**A table of surface energy, mean nearest-neighbour distance and band gap for films that contain tantalum**

Here we look at 8 films that contain tantalum. For each one, the table gives the surface energy, mean nearest-neighbour distance and band gap as calculated with r2SCAN+D3(BJ)-ATM using the unnamed code.

| crystal | crystal structure | film | surface energy (J/m²) | mean nearest-neighbour distance (Å) | band gap (eV) |
|---|---|---|---|---|---|
| LaTaO4(010) | P2/c | 5.7 Å | 0.8 | 1.96 | 4.889 |
| Ta2O5(010) | Cmmm | 13.0 Å | 0.9 | 1.93 | 1.416 |
| TaAlO4(001) | C2/m | 18.4 Å | 1.1 | 1.86 | 4.349 |
| ScHfTaO6(100) | P4_2nm | 7.2 Å | 1.5 | 1.95 | 3.862 |
| LiTaO3(11-20) | R3c | 7.8 Å | 1.7 | 1.90 | 3.594 |
| HfTaNbC3(110) | I4mm | 9.0 Å | 1.8 | 2.16 | 0.000 |
| Ta5Nb(100) | P2/m | 8.5 Å | 3.2 | 2.70 | 0.000 |
| TaNO(010) | P2_1/c | 10.1 Å | 3.6 | 1.98 | 0.916 |

One trend stands out: when the band gap is larger, the surface energy is in most cases lower. Looking closely, ScHfTaO6(100) and Ta2O5(010) do not fit the pattern. The band gap is 3.862 eV for ScHfTaO6(100) and 1.416 eV for Ta2O5(010), while the surface energy is 1.5 J/m² for ScHfTaO6(100) and 0.9 J/m² for Ta2O5(010), so the surface energy of ScHfTaO6(100) is higher.